Crystals that contain tantalum: calculated mean nearest-neighbour distance and density

This table holds the mean nearest-neighbour distance and density that I calculated for 20 crystals that contain tantalum. The calculations were done with PBEsol in GPAW.

| crystal | structure | mean nearest-neighbour distance (Å) | density (g/cm³) |
|---|---|---|---|
| TaW7 | P-4m2 | 2.598 | 18.87 |
| Ta3W | Fm-3m | 2.810 | 17.66 |
| Ta3W3C5 | Cm | 2.140 | 15.39 |
| HfTaN2 | P4/mmm | 2.219 | 14.70 |
| ZrTa7C8 | P2/m | 2.223 | 13.53 |
| TaWAs4 | Cmmm | 2.751 | 11.45 |
| Ta3NbGe4Bi2Sb2 | I4mm | 2.758 | 11.39 |
| TaGe | Cmmm | 2.595 | 11.16 |
| Ti2Ta3C5 | C2/m | 2.174 | 10.96 |
| TaVCo6 | P-6m2 | 2.444 | 10.95 |
| TaNbMo4 | F-43m | 2.754 | 10.92 |
| Ta2NbAsC2 | Pm | 2.208 | 10.83 |
| Ti2Ta2VN5 | P-6m2 | 2.137 | 9.78 |
| TaPtSi4 | Amm2 | 2.554 | 9.40 |
| ScTaPb2O6 | P4/mmm | 2.137 | 9.20 |
| TiTaSiGe | Pmm2 | 2.595 | 8.86 |
| Ti2TaMoC4 | R3m | 2.167 | 8.52 |
| Ta2Nb3P5 | P-6m2 | 2.522 | 8.48 |
| ScTaPb2Se6 | Fm-3m | 2.722 | 7.14 |
| Ti2TaAl3 | Pmmm | 2.793 | 6.19 |

A pair with similar mean nearest-neighbour distance but distinct density is Ta3W (2.810 Å, 17.66 g/cm³) and Ti2TaAl3 (2.793 Å, 6.19 g/cm³). No clear connection between the mean nearest-neighbour distance and the density shows up in these results.